Density of states near the Fermi level, maximum shift of a host atom, defect formation energy and outward shift of the neighbours of tantalum vacancies in crystals that contain nitrogen

Below are calculated values of the density of states near the Fermi level, maximum shift of a host atom, defect formation energy and outward shift of the neighbours for 10 tantalum vacancies in crystals that contain nitrogen. The method throughout was PBEsol, run in VASP 6.6.1.

| crystal | crystal structure | defect | DOS within 0.4 eV of the Fermi level (states/eV per atom) | max. shift of a host atom (Å) | defect formation energy (eV) | mean outward shift of neighbours (Å) |
|---|---|---|---|---|---|---|
| TaNbCN | P3m1 | Ta vacancy, cell of 35 atoms | 0.53 | 0.249 | 2.58 | 0.132 |
| Ta3CN2 | Pmm2 | Ta vacancy (site 1 of 4), cell of 23 atoms | 0.33 | 0.232 | 5.67 | 0.144 |
| TaNb2N3 | P-62m | Ta vacancy, cell of 35 atoms | 0.22 | 0.167 | 3.86 | 0.114 |
| TiTaNbN3 | P-6 | Ta vacancy, cell of 35 atoms | 0.32 | 0.154 | 5.96 | 0.090 |
| Ta4NbN5 | P-6m2 | Ta vacancy (site 2 of 2), cell of 39 atoms | 0.21 | 0.152 | 3.95 | 0.072 |
| TaNb3N4 | Pmm2 | Ta vacancy, cell of 31 atoms | 0.26 | 0.115 | 2.05 | 0.083 |
| Ti2TaN3 | P-3m1 | Ta vacancy, cell of 47 atoms | 0.39 | 0.113 | 0.59 | 0.014 |
| Ta2NbN3 | P-6 | Ta vacancy (6-fold site), cell of 35 atoms | 0.20 | 0.105 | 4.41 | 0.069 |
| Ta3WN4 | P-6m2 | Ta vacancy (site 1 of 2), cell of 31 atoms | 0.23 | 0.100 | 1.84 | 0.059 |
| TaWMoN3 | Pmn2_1 | Ta vacancy, cell of 23 atoms | 0.34 | 0.096 | 1.08 | 0.072 |

By and large, the maximum shift of a host atom rises with the outward shift of the neighbours. Crystals whose outward shift of the neighbours is larger tend to have a maximum shift of a host atom that is larger. It does not hold for the Ta vacancy in TaWMoN3 against the Ta vacancy in Ti2TaN3: outward shift of the neighbours 0.072 Å against 0.014 Å, but maximum shift of a host atom 0.096 Å against 0.113 Å, so the maximum shift of a host atom of the Ta vacancy in TaWMoN3 is smaller. The outward shift of the neighbours is largest for the Ta vacancy in Ta3CN2 (0.144 Å) and smallest for the Ta vacancy in Ti2TaN3 (0.014 Å).

All defects are taken as neutral. Defect energies refer to exchange of atoms with the pure elements.